For 10 crystals of space group I-4, the minimum direct gaps were calculated with PBE, using VASP 6.6.1, and the results are collected in the table. The geometries come from a prior relaxation with PBEsol, a method other than the one used for the properties. Mean atomic masses were worked out from the formulas and do not depend on the method of calculation.

```
crystal     minimum direct gap (eV)  mean atomic mass (u)
CsP4F13                         4.8                  28.0
CsAs4F13                        5.5                  37.8
Zn4SiSnO8                       1.9                  38.3
CsSb4F13                        4.8                  48.2
ScInCu2S4                       1.3                  51.9
Cu2ZnSnS4                       0.2                  54.9
YTlGe2N4                        0.9                  61.8
ZrHf2TiS8                       0.7                  62.7
Li2GePbSe4                      1.2                  76.2
Ga2CdTe4                        1.2                 108.9
```

Crystals with a higher mean atomic mass tend to have a smaller minimum direct gap. The mean atomic mass of Ga2CdTe4 is higher than that of Cu2ZnSnS4, 108.9 u compared with 54.9 u, and still its minimum direct gap is larger: 1.2 eV for Ga2CdTe4, 0.2 eV for Cu2ZnSnS4.